## Table of minimum direct gap and lattice parameter a for crystals of space group Pnma that contain carbon

Calculations with HSE06+D3 in VASP 6.6.1 provided the minimum direct gap and lattice parameter a of the 6 crystals of space group Pnma that contain carbon in the table. Values of the mean atomic mass were obtained from the formula, not from the calculations.

```
crystal,minimum direct gap (eV),a (Å),mean atomic mass (u)
H4CN2O,6.908,7.579,8
H4CSN2,4.669,7.445,10
TeH4CN2,3.746,8.219,21
CO2,8.440,9.177,15
Te2C,1.843,9.347,89
H4SeCN2,4.240,7.743,15
```

For most pairs of crystals in the table, the one with the larger lattice parameter a also has the higher mean atomic mass. An exception is H4CN2O: its lattice parameter a is larger than that of H4CSN2 (7.579 Å against 7.445 Å), yet its mean atomic mass is lower (8 u against 10 u).

The calculations give no information on the synthesizability of all of these crystals. Several exist only as computed structures.